Computed static permittivity and band gap of crystals of three elements

We report the static permittivity and band gap of 11 crystals of three elements. Each value was calculated with PBEsol, as implemented in VASP.

| crystal | structure | static relative permittivity | band gap (eV) |
|---|---|---|---|
| TaSbO4 | Pc | 34.44 | 2.1 |
| LiYO2 | I4_1/amd | 28.19 | 4.3 |
| Mg7ZnS8 | Cmmm | 18.65 | 1.8 |
| Cs2PbO3 | Cmc2_1 | 15.61 | 1.6 |
| LaScO3 | C2/m | 13.08 | 2.9 |
| RbAu3Se2 | P-3m1 | 11.04 | 1.1 |
| Al2CdTe4 | P-42m | 11.01 | 1.4 |
| K2PdO2 | Immm | 8.35 | 1.3 |
| Li4SeS | R-3m | 7.67 | 2.8 |
| Li2IBr | R3m | 5.02 | 3.9 |
| HfSnO4 | F-43m | 3.92 | 3.8 |

The highest static permittivity in the set belongs to TaSbO4, at 34.44, while HfSnO4 has the lowest static permittivity, at 3.92. In this table, the band gap and the static permittivity vary largely independently of each other.